**Crystals of four elements and their density of states near the Fermi level and volume per atom**

Calculated values of density of states near the Fermi level and volume per atom are reported here for 10 crystals of four elements. They were obtained with VASP 6.6.1 at the r2SCAN+rVV10 level. The mean atomic mass is fixed by the chemical formula and is therefore not a result of the calculations.

```
crystal	DOS within 0.2 eV of the Fermi level (states/eV per atom)	volume per atom (Å³)	mean atomic mass (u)
Mg2Ge2Te3Se3 (Cm)	0.11	26.79	81
AlBSbN (Cm)	0.22	15.66	43
Hf2NbC2N (P3m1)	0.24	11.74	81
Ba2HfNbO6 (P4/mmm)	0.25	14.01	64
TaWSe2S2 (P3m1)	0.40	20.10	98
TaMoTe2Se2 (P3m1)	0.47	24.11	115
InFeAsN (P3m1)	0.48	15.84	65
ReWSe2S2 (P3m1)	0.59	19.15	99
PtMoTe2Se2 (Pm)	0.60	24.02	117
TaNbTeSe3 (P3m1)	0.87	23.70	106
```

TaNbTeSe3 shows the highest density of states near the Fermi level of all entries, 0.87 states/eV per atom. At the other end of the range lies Mg2Ge2Te3Se3, with 0.11 states/eV per atom. On the whole, the density of states near the Fermi level tends to be higher where the mean atomic mass is higher. Mg2Ge2Te3Se3 and Ba2HfNbO6 depart from this trend: Mg2Ge2Te3Se3 has the higher mean atomic mass (81 u against 64 u), yet its density of states near the Fermi level is lower (0.11 states/eV per atom against 0.25 states/eV per atom).